I ran PBE calculations in VASP for 7 crystals that contain gold, and the table gives their net spin moment per atom, volume per atom and formation energy.

| crystal | structure | net moment per atom (μB) | volume per atom (Å³) | formation energy (eV/atom) |
|---|---|---|---|---|
| Mn2NiAuPb2 | R3m | 1.32 | 20.84 | 0.17 |
| NdNiAuSi3 | P-6m2 | 0.55 | 16.95 | −0.38 |
| Sc4FeAu9Si7 | P-6 | 0.16 | 18.04 | −0.34 |
| VAuMoC2 | Pnnm | 0.02 | 11.63 | 0.42 |
| Mn2AlAu | P4/mmm | 0.00 | 15.15 | −0.09 |
| Mn2AuPd | Pmmm | 0.00 | 15.24 | −0.19 |
| Ni7Au6Ge2 | Fd-3m | 0.00 | 14.62 | 0.02 |

Where the volume per atom is larger, the net spin moment per atom is mostly larger too. The tendency does not hold for Mn2AlAu and VAuMoC2. With 15.15 Å³ against 11.63 Å³, Mn2AlAu has the larger volume per atom, but its net spin moment per atom, 0.00 μB, is smaller than that of VAuMoC2, 0.02 μB. The mean net spin moment per atom is 0.62 μB for the 3 crystals that contain nickel and 0.04 μB for all other crystals in the table.

With PBE, volumes usually come out slightly larger than measured ones, which makes the densities slightly too low.